# Minimum direct gaps of crystals that contain ruthenium

Calculated with GLLB-SC in GPAW, the minimum direct gaps of 6 crystals that contain ruthenium are summarized in the following table. For the geometries, we relied on an earlier relaxation with PBE. Only the mean atomic mass is derived from the formula, not from the calculations.

| crystal | structure | mean atomic mass (u) | minimum direct gap (eV) |
|---|---|---|---|
| Ru2SiGe | P2_1 | 75.7 | 0.325 |
| RuSi | P2_13 | 64.6 | 0.416 |
| RuTe2 | Pa-3 | 118.8 | 0.904 |
| RuOsAs4 | P2/m | 98.5 | 1.182 |
| RuSe2 | Pa-3 | 86.3 | 1.347 |
| RuS2 | Pa-3 | 55.1 | 2.026 |

Comparing the minimum direct gap with the mean atomic mass across the table reveals no clear trend. The minimum direct gap drops steadily down the group: RuS2 2.026 eV, RuSe2 1.347 eV, RuTe2 0.904 eV. The minimum direct gap ranges from 0.325 eV for Ru2SiGe to 2.026 eV for RuS2.